**Crystals of two elements: calculated formation energy, band gap and mean nearest-neighbour distance**

Using VASP with HSE06, we computed the formation energy, band gap and mean nearest-neighbour distance of 15 crystals of two elements, and the table reports the results.

```
crystal               formation energy (eV/atom)  band gap (eV)  mean nearest-neighbour distance (Å)
TaAl3 (I4/mmm)                            -0.405            0.0                               2.7083
CaBr2 (fluorite)                          -2.188            5.1                               3.0942
InN (zinc blende)                          0.041            0.5                               2.1587
Hf3Pt (Pm-3n)                             -0.579            0.0                               2.7617
MgS (P6_3mc)                              -1.547            4.5                               2.4485
PtS (P4_2/m)                              -0.586            1.3                               2.3172
CuAg (CsCl type)                           0.091            0.0                               2.6837
TiPt (CsCl type)                          -0.862            0.0                               2.7340
GeO2 (P3_221)                             -1.745            5.5                               1.7358
Pt2Si (antifluorite)                      -0.849            0.0                               2.4610
AuSn (NiAs type)                          -0.137            0.0                               2.8364
SnO2 (fluorite)                           -1.431            1.8                               2.1883
BeS (P4_2/mnm)                            -1.121            4.3                               2.0810
SiN2 (Pa-3)                               -0.632            6.9                               1.5981
TiAl3 (I4/mmm)                            -0.445            0.0                               2.6987
```

Averaged over the 4 crystals that contain platinum, the band gap is 0.3 eV. For the remaining crystals, the average is 2.6 eV. The band gap and the formation energy broadly move in opposite directions: a larger band gap usually goes with a lower formation energy. An example that departs from the trend is InN. Its band gap of 0.5 eV lies above the 0.0 eV of Hf3Pt, yet its formation energy is higher: 0.041 eV/atom against -0.579 eV/atom.